Using SevenNet at the SevenNet-l3i5 level, the change in volume per atom and distance to the site's neighbours were computed for 13 point defects in crystals that contain platinum, and the table below reports them.

<table>
<tr><th>crystal</th><th>crystal structure</th><th>defect</th><th>change in volume (%)</th><th>mean distance to neighbours (Å)</th></tr>
<tr><td>ZrPtSi</td><td>Pnma</td><td>25% Ti</td><td>−2.32</td><td>3.03</td></tr>
<tr><td>CaScPt4</td><td>F-43m</td><td>Ti-doped, cell of 24 atoms</td><td>−0.80</td><td>3.15</td></tr>
<tr><td>LaLuPt2Bi2</td><td>R3m</td><td>25% Pb</td><td>−0.75</td><td>2.87</td></tr>
<tr><td>MnPtSb</td><td>P4_2/mmc</td><td>12.5% Cu</td><td>−0.73</td><td>2.95</td></tr>
<tr><td>AgAuPt2</td><td>P2/m</td><td>12.5% Ga</td><td>−0.65</td><td>2.82</td></tr>
<tr><td>ScPt3</td><td>Cu3Au type</td><td>16.7% Li</td><td>−0.33</td><td>2.83</td></tr>
<tr><td>CoCuPt2</td><td>Pmmm</td><td>6.25% Pd</td><td>−0.03</td><td>2.68</td></tr>
<tr><td>MnPt3</td><td>Cu3Au type</td><td>Al-doped, cell of 32 atoms</td><td>0.23</td><td>2.77</td></tr>
<tr><td>K2PtCl4</td><td>P4/mmm</td><td>Se-doped, cell of 28 atoms</td><td>0.91</td><td>2.36</td></tr>
<tr><td>AuPt7</td><td>Fm-3m</td><td>Pb-doped, cell of 32 atoms</td><td>1.25</td><td>2.90</td></tr>
<tr><td>PdPtTe2</td><td>P2_1/m</td><td>25% Ag</td><td>1.58</td><td>2.81</td></tr>
<tr><td>Na2PtH6</td><td>Fm-3m</td><td>Pb-doped, cell of 36 atoms</td><td>1.97</td><td>2.71</td></tr>
<tr><td>CoPtSi2</td><td>Pmc2_1</td><td>12.5% In</td><td>3.72</td><td>2.70</td></tr>
</table>

For most pairs of crystals in the table, the one whose change in volume per atom is larger has the smaller distance to the site's neighbours. One exception is PdPtTe2 with 25% Ag compared with CoCuPt2 with 6.25% Pd. Although the change in volume per atom of PdPtTe2 with 25% Ag is larger, at 1.58 % against −0.03 %, its distance to the site's neighbours of 2.81 Å is larger than the 2.68 Å of CoCuPt2 with 6.25% Pd. Of the crystals in the table, CoPtSi2 with 12.5% In has the largest change in volume per atom, at 3.72 %, and ZrPtSi with 25% Ti the smallest change in volume per atom, at −2.32 %.